**Titanium-doped crystals: change in volume per atom, distance to the site's neighbours and gap between filled and empty levels**

The data set contains 15 titanium-doped crystals. For each, the change in volume per atom, distance to the site's neighbours and gap between filled and empty levels were calculated with r2SCAN+rVV10, using the unnamed code.

```
crystal    crystal structure                      defect  change in volume (%)  mean distance to neighbours (Å)  gap between filled and empty levels (eV)
WO3                   P4/nmm  Ti-doped, cell of 32 atoms                  0.09                            1.899                                     0.000
Mo3Te4                   R-3  Ti-doped, cell of 28 atoms                  0.04                            2.857                                     0.000
Al2In3N5                 R3m  Ti-doped, cell of 40 atoms                 −0.85                            1.937                                     0.000
Mo3Se4                   R-3  Ti-doped, cell of 28 atoms                  1.05                            2.752                                     0.000
GaInTe2               I4/mcm  Ti-doped, cell of 32 atoms                  0.69                            2.635                                     0.000
ScAlN2                 P-3m1  Ti-doped, cell of 48 atoms                 −0.95                            2.121                                     0.000
ZnGaNO                Pca2_1  Ti-doped, cell of 32 atoms                  1.46                            1.907                                     0.000
InCd2AgS4              I-42m  Ti-doped, cell of 40 atoms                 −0.74                            2.349                                     0.035
MoTe2               P6_3/mmc  Ti-doped, cell of 24 atoms                  0.59                            2.718                                     0.050
CdGeP2                 I-42d  Ti-doped, cell of 32 atoms                 −0.43                            2.469                                     0.660
InSe                     R3m  Ti-doped, cell of 28 atoms                 −3.42                            2.642                                     0.665
ZnSnP2                 I-42d  Ti-doped, cell of 40 atoms                 −0.75                            2.396                                     1.028
BaHfN2                P4/nmm  Ti-doped, cell of 32 atoms                 −1.38                            2.058                                     1.486
MnNiF6                   R-3  Ti-doped, cell of 32 atoms                  1.87                            1.866                                     1.839
SiN2                    Pa-3  Ti-doped, cell of 48 atoms                  1.95                            2.006                                     2.201
```

In this table, the distance to the site's neighbours and the change in volume per atom show no clear relation. Values of the change in volume per atom lie between −3.42 %, for Ti-doped InSe, and 1.95 %, for Ti-doped SiN2. Separating the 4 crystals that contain indium from the others gives mean values of the change in volume per atom of −1.08 % and 0.32 %, respectively.